# Mean nearest-neighbour distance and band gap computed for crystals that contain antimony

This table lists the mean nearest-neighbour distance and band gap of 11 crystals that contain antimony, calculated with PBEsol+D3 in SIESTA 5.4.2. Unlike the other columns, the mean atomic mass is obtained from the formula alone.

| crystal | structure | mean atomic mass (u) | mean nearest-neighbour distance (Å) | band gap (eV) |
|---|---|---|---|---|
| GaInSbP | Pmm2 | 84 | 2.522 | 0.0 |
| In2SbAs | P3m1 | 107 | 2.687 | 0.0 |
| Sb4Te5S | Pm | 116 | 2.933 | 0.0 |
| GaIn2Sb3 | I-4m2 | 111 | 2.744 | 0.0 |
| Ga4SbAsP2 | R3m | 67 | 2.406 | 0.0 |
| In6Sb2As3P | Pmm2 | 99 | 2.664 | 0.0 |
| Ga6Sb2As3P | Pmm2 | 76 | 2.487 | 0.3 |
| InSbSe3 | R3m | 95 | 2.767 | 0.3 |
| Sb2Se3 | Pnma | 96 | 2.734 | 0.7 |
| Al6Sb2As3P | Pmm2 | 55 | 2.495 | 0.8 |
| Al3SbAs2 | I-4m2 | 59 | 2.509 | 1.2 |

Of the crystals listed, Sb4Te5S has the largest mean nearest-neighbour distance (2.933 Å) and Ga4SbAsP2 the smallest (2.406 Å). In general, a higher mean atomic mass is accompanied by a larger mean nearest-neighbour distance, with some exceptions. In2SbAs and InSbSe3 run against the tendency: with a mean atomic mass of 107 u against 95 u, In2SbAs has the higher mean atomic mass, whereas its mean nearest-neighbour distance, 2.687 Å against 2.767 Å, is smaller. Another exception is found for Ga4SbAsP2 and Al6Sb2As3P. Of the two, Ga4SbAsP2 has the higher mean atomic mass, at 67 u against 55 u, while its mean nearest-neighbour distance (2.406 Å) is smaller than that of Al6Sb2As3P (2.495 Å).